Density of states near the Fermi level, formation energy and lattice parameter a for crystals with the cubic perovskite structure

The table lists density of states near the Fermi level, formation energy and lattice parameter a for 6 crystals with the cubic perovskite structure, calculated with r2SCAN+rVV10 in VASP 6.6.1.

```
crystal  DOS within 0.2 eV of the Fermi level (states/eV per atom)  formation energy (eV/atom)  a (Å)
VAlO3                                                        0.431                      −2.280   3.59
LaCuO3                                                       0.218                      −2.352   3.83
TiBiO3                                                       0.493                      −2.237   3.93
RuBiO3                                                       0.581                      −0.911   3.94
LaAgO3                                                       0.167                      −1.827   4.05
LaAuO3                                                       0.146                      −1.665   4.12
```

The highest formation energy belongs to RuBiO3 (−0.911 eV/atom), the lowest to LaCuO3 (−2.352 eV/atom). The lattice parameter a and the formation energy tend to rise together: a larger lattice parameter a mostly comes with a higher formation energy. LaCuO3 does not fit this trend. Its lattice parameter a is larger than that of VAlO3 (3.83 Å against 3.59 Å), yet its formation energy is lower (−2.352 eV/atom against −2.280 eV/atom). LaCuO3 −2.352 eV/atom, LaAgO3 −1.827 eV/atom, LaAuO3 −1.665 eV/atom: only one element changes, down the group, and the formation energy grows with each step.